Table below has 12 crystals of three elements. Columns: density, mean nearest-neighbour distance and maximum zone-centre phonon frequency without LO shift. All values calculated with PBE+D3(BJ) in VASP.

```
crystal,density (g/cm³),mean nearest-neighbour distance (Å),"max. phonon at Γ, no LO shift (cm⁻¹)"
B4PN3 (Imm2),2.3,1.5130,1530.52
ZrTe2O8 (P-3m1),4.2,1.8463,939.68
InSbS3 (R3m),4.8,2.6353,289.31
Sn2SeS3 (Cm),4.9,2.6058,319.59
HfTiS4 (P2/m),5.0,2.4487,346.84
HfI2F2 (Cmmm),5.1,2.3339,426.37
As2Se2S (Cm),5.1,2.4603,320.87
InAuBr4 (C2/m),5.9,2.7229,181.34
Mg2PbN2 (P-3m1),6.6,2.2524,476.68
HfSeS (P3m1),7.0,2.5788,303.83
HfPtS4 (P2/m),7.0,2.4413,347.12
W3MoS8 (P-6m2),7.2,2.4052,467.18
```

Most crystals here follow one pattern. The higher the maximum zone-centre phonon frequency without LO shift, the smaller the mean nearest-neighbour distance. A few break it. One case that does not fit: Sn2SeS3 against HfSeS. The maximum zone-centre phonon frequency without LO shift of Sn2SeS3 is higher (319.59 cm⁻¹ against 303.83 cm⁻¹). Its mean nearest-neighbour distance is larger (2.6058 Å against 2.5788 Å). Average maximum zone-centre phonon frequency without LO shift: 342.11 cm⁻¹ over the 7 crystals that contain sulfur, 710.92 cm⁻¹ over all others.